Using SIESTA and WC, we calculated the density and volume per atom for 8 crystals of space group P4/mmm, and the table shows the results. Mean atomic masses need no calculations of this kind, since the formula fixes them.

```
crystal     density (g/cm³)  volume per atom (Å³)  mean atomic mass (u)
NaSnBi2               8.031                 28.93                139.91
Cs2LiAlI6             4.731                 37.24                106.11
Cs2LiGaI6             4.905                 37.37                110.39
CsLaSn2S6             4.575                 25.46                 70.16
Cs2LiInI6             4.768                 40.02                114.90
Cs2CuAsBr6            4.889                 30.02                 88.37
Ba2TiVO6              6.324                 12.33                 46.95
LuYN2                 8.800                 13.77                 72.97
```

No crystal in the table exceeds the volume per atom of Cs2LiInI6, at 40.02 Å³, and none falls below that of Ba2TiVO6, at 12.33 Å³. Look down the table and a trend appears: crystals whose mean atomic mass is higher usually have a volume per atom that is larger. The trend does not hold for NaSnBi2 and Cs2LiAlI6. With 139.91 u against 106.11 u, NaSnBi2 is the one whose mean atomic mass is higher, but its volume per atom is smaller (28.93 Å³ against 37.24 Å³).